Listed below are the electron affinity, band gap and ionisation energy of 7 sheets that contain sulfur. None of the values is taken from experiment: each was calculated with LDA, with PySCF 2.15.1 used for the runs. Prior to these calculations, each crystal structure was relaxed with PBE+D3(BJ).

| crystal | form | electron affinity (eV) | band gap (eV) | ionisation energy (eV) |
|---|---|---|---|---|
| PdPtS4 | 2 layers | 5.2 | 0.1 | 5.377 |
| P2S3 | 2 layers | 3.7 | 1.8 | 5.552 |
| PtS2 | single layer | 4.5 | 1.7 | 6.258 |
| InS | single layer | 4.9 | 1.7 | 6.556 |
| Sn2SeS3 | 3 layers | 5.5 | 1.0 | 6.573 |
| HfS2 | 3 layers | 5.6 | 1.0 | 6.590 |
| SnS2 | parallel, S over a deeper S | 5.5 | 1.4 | 6.897 |

- A tendency can be seen in the table: where the electron affinity is larger, the band gap is usually smaller.
- An exception to this is found in Sn2SeS3 and PdPtS4. The electron affinity of Sn2SeS3 is larger (5.5 eV against 5.2 eV), yet its band gap is larger, at 1.0 eV compared with 0.1 eV.
- The largest band gap in the table is found for P2S3, at 1.8 eV, and the smallest band gap for PdPtS4, at 0.1 eV.